The table below lists the change in volume per atom, distance to the site's neighbours and maximum gap near the Fermi level of 7 point defects in crystals that contain aluminium, calculated with PBEsol in VASP 6.6.1.

| crystal | crystal structure | defect | change in volume (%) | mean distance to neighbours (Å) | max. gap near the Fermi level (eV) |
|---|---|---|---|---|---|
| AlInAsP | Pmm2 | 12.5% Pb | 1.4 | 2.7231 | 0.430 |
| Al2AsP | P-4m2 | 25% Te | 2.5 | 2.6989 | 1.027 |
| AlAs | Imm2 | Sn-doped, −1.5% biaxial strain in the (110) plane, cell of 32 atoms | 1.4 | 2.6299 | 0.934 |
| Al3Sb2P | Imm2 | Ge-doped, cell of 30 atoms | 0.9 | 2.4525 | 0.799 |
| InAlN2 | I-42d | Sn-doped, +1.2% biaxial strain in the (001) plane, cell of 32 atoms | 0.6 | 2.1358 | 1.168 |
| Al2PN | Cm | 16.7% Zn | -0.3 | 1.9892 | 1.113 |
| Al5GaN6 | P31m | 16.7% O | 2.6 | 1.9737 | 2.950 |

Crystals with a larger distance to the site's neighbours mostly had a smaller maximum gap near the Fermi level, though not in every case. An exception to this was found in Al2AsP with 25% Te compared with Ge-doped Al3Sb2P: 2.6989 Å against 2.4525 Å for the distance to the site's neighbours, which is larger for Al2AsP with 25% Te, but 1.027 eV against 0.799 eV for the maximum gap near the Fermi level, which is larger for Al2AsP with 25% Te. The 3 crystals that contain nitrogen had a mean distance to the site's neighbours of 2.0329 Å, the others one of 2.6261 Å. With almost equal distances to the site's neighbours (1.9892 Å and 1.9737 Å), Al2PN with 16.7% Zn and Al5GaN6 with 16.7% O still came out with clearly different maximum gaps near the Fermi level, 1.113 eV and 2.950 eV.